Below are 18 crystals that contain tin with their maximum zone-centre phonon frequency without LO shift, mean nearest-neighbour distance and bulk modulus. All values were calculated with PBEsol using VASP.

| crystal | structure | max. phonon at Γ, no LO shift (cm⁻¹) | mean nearest-neighbour distance (Å) | bulk modulus (GPa) |
|---|---|---|---|---|
| ZnSnS2 | Pm | 294.20 | 2.40 | 45 |
| BaSnTe2 | R-3m | 116.59 | 3.27 | 38 |
| CdSnO3 | R-3 | 595.86 | 2.09 | 144 |
| Ti2SiSnO8 | Pmmm | 857.04 | 1.90 | 227 |
| SiGe4SnN8 | R3m | 902.41 | 1.93 | 229 |
| CdSnF6 | R-3 | 582.89 | 2.02 | 15 |
| Ge2SnS3 | P3m1 | 253.56 | 2.64 | 51 |
| HfZn2SnO6 | R3 | 720.23 | 2.00 | 185 |
| Li2CuSn | F-43m | 393.57 | 2.69 | 59 |
| Be2SiSnP4 | I-4 | 620.05 | 2.21 | 87 |
| HfSnS4 | Pc | 358.21 | 2.53 | 87 |
| CsRbSnI6 | F-43m | 158.28 | 3.14 | 12 |
| SnC2O6 | C2 | 1124.20 | 1.45 | 96 |
| Ti2Sn | P6_3/mmc | 287.24 | 2.73 | 125 |
| Cu4AuSn | F-43m | 319.59 | 2.59 | 138 |
| Ca6GeSnO2 | P4/mmm | 360.91 | 2.56 | 62 |
| SnSiO4 | Pnc2 | 803.31 | 1.79 | 218 |
| Sn2PbC3 | P3m1 | 630.55 | 2.19 | 117 |

- SnC2O6 comes out on top for maximum zone-centre phonon frequency without LO shift with 1124.20 cm⁻¹, while BaSnTe2 sits at the bottom with 116.59 cm⁻¹.
- The maximum zone-centre phonon frequency without LO shift and the mean nearest-neighbour distance mostly move in opposite directions, so a higher maximum zone-centre phonon frequency without LO shift usually means a smaller mean nearest-neighbour distance.
- Li2CuSn doesn't follow this tendency: its maximum zone-centre phonon frequency without LO shift is higher than that of ZnSnS2 (393.57 cm⁻¹ against 294.20 cm⁻¹), yet its mean nearest-neighbour distance is larger (2.69 Å against 2.40 Å).
- On average, the maximum zone-centre phonon frequency without LO shift is 795.70 cm⁻¹ for the 4 crystals that contain silicon and 442.56 cm⁻¹ for the rest.